# Calculated volume per atom and elastic constant C13 of crystals of three elements

The table below lists the volume per atom and elastic constant C13 of 17 crystals of three elements. I calculate all values with SevenNet-0 in SevenNet.

```
crystal	volume per atom (Å³)	C13 (GPa)
Sr4Sb2O (I4/mmm)	30.86	25.3
V2GeSn (R3m)	19.44	34.6
Nb6PC5 (P-31m)	12.31	170.8
ZrW3C2 (P6_3/mmc)	13.93	205.2
Si14GeSn (R3)	19.60	50.9
BaTiO2 (R3m)	18.54	55.0
CuInS2 (P6_3/mmc)	23.40	42.5
CrMoC2 (R-3m)	9.64	227.8
GaBiO4 (P3_121)	16.09	12.1
ThPd2Ge2 (I4/mmm)	19.31	116.5
TiNb3Ru4 (P4/mmm)	15.80	219.1
Co4SnP (P-6m2)	12.24	119.6
Si5Sn2C (P-42m)	20.07	62.4
ZnCo3Si5 (P3m1)	13.11	129.3
HfWC (P3m1)	14.35	199.1
Zr3Cu4Pb2 (P-62m)	18.53	85.0
Hf6TaC7 (R-3m)	12.36	186.3
```

CrMoC2 has the smallest volume per atom, 9.64 Å³, and Sr4Sb2O the largest, 30.86 Å³. As a rule, though not a strict one, a crystal with a higher elastic constant C13 has a smaller volume per atom. Compare TiNb3Ru4 with Co4SnP. The elastic constant C13 is 219.1 GPa for TiNb3Ru4 and 119.6 GPa for Co4SnP. The volume per atom is 15.80 Å³ and 12.24 Å³. So TiNb3Ru4 has the higher elastic constant C13 and yet the larger volume per atom. Another exception comes from Si5Sn2C and GaBiO4. The elastic constant C13 of Si5Sn2C is higher, at 62.4 GPa compared with 12.1 GPa for GaBiO4, but Si5Sn2C still shows a volume per atom of 20.07 Å³, which is larger than the 16.09 Å³ of GaBiO4.